The values of band gaps shown here for 14 crystals that contain magnesium come from HSE06+D3(BJ) calculations carried out in VASP. Structures were not relaxed in these runs but taken from a prior relaxation with PBE. The column for mean atomic mass is derived from the formula alone and is not a calculated result.

| crystal | structure | band gap (eV) | mean atomic mass (u) |
|---|---|---|---|
| MgSiN2 | P3m1 | 2.7 | 20.1 |
| MgZnSi2N4 | Pc | 4.8 | 25.2 |
| Mg3ZnO4 | C2/m | 4.8 | 25.3 |
| MgZnO2 | P3m1 | 3.4 | 30.4 |
| MgGeN2 | P-6m2 | 0.0 | 31.2 |
| Mg2SiSnN4 | I-4 | 3.3 | 31.4 |
| MgSe | rock salt | 2.6 | 51.6 |
| Mg2TeS | P-6m2 | 1.8 | 52.1 |
| Mg3ZnHg2S6 | P3m1 | 2.0 | 61.0 |
| Mg3ZnHg2Se6 | P3m1 | 1.3 | 84.4 |
| Mg2ZnHgTe3Se | Aem2 | 1.6 | 97.0 |
| Mg4AgBi2Sb3 | Pm | 0.0 | 98.8 |
| Mg3ZnHg2Te6 | P3m1 | 1.1 | 108.8 |
| Mg2Hg2Te3Se | Pmm2 | 1.1 | 113.9 |

The series Mg3ZnHg2S6 2.0 eV, Mg3ZnHg2Se6 1.3 eV, Mg3ZnHg2Te6 1.1 eV changes a single element down a group, and the band gap falls with each step. Crystals with a higher mean atomic mass mostly show a smaller band gap, with some exceptions. One exception is Mg2ZnHgTe3Se against MgGeN2: Mg2ZnHgTe3Se has the higher mean atomic mass (97.0 u against 31.2 u), yet its band gap is larger, at 1.6 eV compared with 0.0 eV. The mean band gap is 3.6 eV for the 3 crystals that contain silicon and 1.8 eV for all the others.